**Log entry, films that contain oxygen: minimum direct gap, ionisation energy and electron affinity**

Below are calculated minimum direct gap, ionisation energy and electron affinity for 6 films that contain oxygen. The method throughout is rVV10, and the code is VASP. The crystal structures were relaxed beforehand with r2SCAN, not with the method used for these values.

| crystal | crystal structure | film | minimum direct gap (eV) | ionisation energy (eV) | electron affinity (eV) |
|---|---|---|---|---|---|
| Ba2SnPbO6(100) | I4/m | 5.9 Å | 1.14 | 5.3 | 4.3 |
| LiInO2(110) | I4_1/amd | 4.6 Å | 1.21 | 5.2 | 4.2 |
| In2O3(0001) | R-3c | 9.7 Å | 1.32 | 6.5 | 5.1 |
| HfTiO4(010) | P2_12_12 | 5.1 Å | 2.84 | 6.8 | 4.0 |
| ThGeO4(110) | I4_1/amd | 12.8 Å | 3.37 | 7.2 | 3.8 |
| SrSO3(010) | P2_1/m | 10.5 Å | 4.06 | 5.9 | 1.9 |

Crystals with a larger minimum direct gap tend to have a smaller electron affinity, though this is a tendency and not a strict rule. For In2O3(0001) and Ba2SnPbO6(100) the rule breaks down. The minimum direct gap is 1.32 eV for In2O3(0001) and 1.14 eV for Ba2SnPbO6(100), while the electron affinity is 5.1 eV for In2O3(0001) and 4.3 eV for Ba2SnPbO6(100), so the electron affinity of In2O3(0001) is larger. Of all the entries, SrSO3(010) has the largest minimum direct gap, at 4.06 eV, and Ba2SnPbO6(100) has the smallest, at 1.14 eV.